# Mean nearest-neighbour distance, bulk modulus and density of crystals of space group P4/mmm

This table covers 6 crystals of space group P4/mmm. Their mean nearest-neighbour distance, bulk modulus and density were calculated in VASP at the r2SCAN level. Mean atomic masses come from the chemical formulas, not from the calculations.

| crystal | mean nearest-neighbour distance (Å) | mean atomic mass (u) | bulk modulus (GPa) | density (g/cm³) |
|---|---|---|---|---|
| Al2RhRu | 2.58 | 64 | 220.6 | 8.12 |
| BaPbO2 | 2.68 | 94 | 87.6 | 7.99 |
| CaSn2Pb | 3.40 | 121 | 46.1 | 7.24 |
| Cd3BN3 | 1.90 | 56 | 118.1 | 6.83 |
| GaInSe2 | 2.84 | 86 | 61.6 | 6.18 |
| Al3Cu | 2.64 | 36 | 106.3 | 4.12 |

As the bulk modulus rises, the mean nearest-neighbour distance mostly drops, though not in every case. Despite a bulk modulus of 220.6 GPa, higher than the 118.1 GPa of Cd3BN3, Al2RhRu has a mean nearest-neighbour distance of 2.58 Å, which is larger than the 1.90 Å of Cd3BN3. Of all entries, CaSn2Pb has the largest mean nearest-neighbour distance, at 3.40 Å, and Cd3BN3 the smallest, at 1.90 Å.